**Results for crystals that contain potassium: linear thermal expansion coefficient at 300 K, elastic constant C13 and bulk modulus**

The table lists 9 crystals that contain potassium with their linear thermal expansion coefficient at 300 K, elastic constant C13 and bulk modulus. All values were calculated with PET-OMAD-S in UPET 0.3.1.

```
crystal          linear thermal expansion at 300 K (×10⁻⁶/K)  C13 (GPa)  bulk modulus (GPa)
KSbO3 (R-3)                                            14.72      26.16                  68
KRh2P2 (I4/mmm)                                        16.85      23.76                  55
KYS2 (R-3m)                                            16.46      24.09                  44
KSnP (P6_3mc)                                           6.21      16.86                  30
KAuF4 (I4/mcm)                                         29.20      18.12                  22
K4CdP2 (R-3m)                                          31.31       7.82                  16
KAu3Se2 (P-3m1)                                        34.71      11.85                  15
K2IBr (P4/mmm)                                         42.62       4.14                  13
K3Bi (P6_3/mmc)                                        35.64       3.00                  11
```

The bulk modulus and the elastic constant C13 tend to rise together. Where the bulk modulus is higher, the elastic constant C13 is mostly higher too. Compare KRh2P2 and KYS2. The bulk modulus of KRh2P2 is higher, at 55 GPa against 44 GPa. Yet its elastic constant C13 is lower: 23.76 GPa against 24.09 GPa. Among these crystals, the bulk modulus of KSbO3 is highest, namely 68 GPa. That of K3Bi is lowest, namely 11 GPa.